Formation energy, lattice parameter a and band gap of crystals of space group Cm, computed values

The formation energy, lattice parameter a and band gap of the 8 crystals of space group Cm in the following table are calculated values, obtained with BLYP as implemented in SIESTA 5.4.2. Unlike the other columns, the mean atomic mass is derived from the formula rather than calculated.

<table>
<tr><th>crystal</th><th>formation energy (eV/atom)</th><th>a (Å)</th><th>band gap (eV)</th><th>mean atomic mass (u)</th></tr>
<tr><td>Ta2O5</td><td>-3.00</td><td>12.85</td><td>2.866</td><td>63.13</td></tr>
<tr><td>YScC3N6</td><td>-0.91</td><td>14.21</td><td>1.964</td><td>23.09</td></tr>
<tr><td>YAl2Ga4InN8</td><td>-0.84</td><td>13.34</td><td>1.535</td><td>40.54</td></tr>
<tr><td>CaZn5O6</td><td>-1.84</td><td>12.37</td><td>1.362</td><td>38.58</td></tr>
<tr><td>MgZn5O6</td><td>-1.83</td><td>12.12</td><td>1.292</td><td>37.27</td></tr>
<tr><td>ScInN2</td><td>-0.91</td><td>17.13</td><td>1.230</td><td>46.95</td></tr>
<tr><td>Zn5CdO6</td><td>-1.51</td><td>12.39</td><td>0.638</td><td>44.61</td></tr>
<tr><td>Zr4HfNbN6</td><td>-1.78</td><td>16.94</td><td>0.000</td><td>60.03</td></tr>
</table>

No evident connection between the mean atomic mass and the band gap emerges from these data. Of all the crystals in the table, Ta2O5 shows the largest band gap (2.866 eV) and Zr4HfNbN6 the smallest (0.000 eV).